For 9 point defects in crystals that contain sulfur, the distance to the site's neighbours and maximum gap near the Fermi level were computed at the rSCAN level in GPAW and are listed here.

```
crystal     crystal structure          defect  mean distance to neighbours (Å)  max. gap near the Fermi level (eV)
ZnS               zinc blende          25% Ag                            2.463                               2.113
CdS                 rock salt        12.5% Lu                            2.718                               0.831
LiGaS2                    R3m        12.5% Br                            2.709                               0.790
TiSn3S8                  R-3m         12.5% I                            3.028                               0.470
TaCu3S4                 P-43m          25% Cl                            2.902                               0.556
MoS2                        –  12.5% P, sheet                            2.394                               1.192
Mg2Zn3CdS6               P3m1         16.7% P                            2.399                               1.494
Zn2SeS                   P3m1          25% Li                            2.466                               2.453
Li3NbS4                 P-43m        16.7% Ga                            2.697                               2.102
```

TiSn3S8 with 12.5% I came out with the largest distance to the site's neighbours, 3.028 Å, while MoS2 with 12.5% P had the smallest distance to the site's neighbours, 2.394 Å. The maximum gap near the Fermi level and the distance to the site's neighbours mostly moved in opposite directions: where the maximum gap near the Fermi level was larger, the distance to the site's neighbours was usually smaller. Zn2SeS with 25% Li and MoS2 with 12.5% P went against the tendency. The maximum gap near the Fermi level was larger for Zn2SeS with 25% Li (2.453 eV) than for MoS2 with 12.5% P (1.192 eV), while the distance to the site's neighbours of Zn2SeS with 25% Li (2.466 Å) was larger than that of MoS2 with 12.5% P (2.394 Å). Averaged over the 3 crystals that contain zinc, the distance to the site's neighbours was 2.443 Å. For the remaining crystals the mean was 2.741 Å.